## Computed electron affinity, minimum direct gap and ionisation energy for a set of films that contain selenium

Calculated values (LDA, CP2K) of the electron affinity, minimum direct gap and ionisation energy are tabulated for 10 films that contain selenium. Geometries: relaxed earlier with r2SCAN.

| crystal | crystal structure | film | electron affinity (eV) | minimum direct gap (eV) | ionisation energy (eV) |
|---|---|---|---|---|---|
| FeAsSe(010) | P2_1/c | 5.8 Å | 4.7 | 0.2 | 4.81 |
| TlAgSe(010) | Pnma | 6.9 Å | 4.2 | 0.7 | 4.93 |
| MgCdSe2(11-20) | R-3m | 3.9 Å | 4.3 | 1.2 | 5.52 |
| ZnCd2Se2S(100) | I-4m2 | 6.3 Å | 4.2 | 1.5 | 5.74 |
| Cd2SeS(11-20) | P3m1 | 6.3 Å | 4.3 | 1.8 | 6.08 |
| BiSeI(010) | Pnma | 8.5 Å | 4.3 | 1.8 | 6.01 |
| LaSeF(11-20) | P6_3/mmc | 8.4 Å | 3.2 | 2.0 | 5.23 |
| CdPbSeS(11-20) | R3m | 4.0 Å | 3.7 | 2.1 | 5.32 |
| CaSe(001) | rock salt | 8.8 Å | 2.9 | 2.2 | 5.07 |
| Zn5SeS4(100) | Imm2 | 5.7 Å | 3.7 | 2.3 | 6.00 |

As a rule, the minimum direct gap falls as the electron affinity rises in this table. Cd2SeS(11-20) and TlAgSe(010) run against this. Cd2SeS(11-20) has the larger electron affinity (4.3 eV against 4.2 eV), but its minimum direct gap, 1.8 eV, is larger than the 0.7 eV of TlAgSe(010).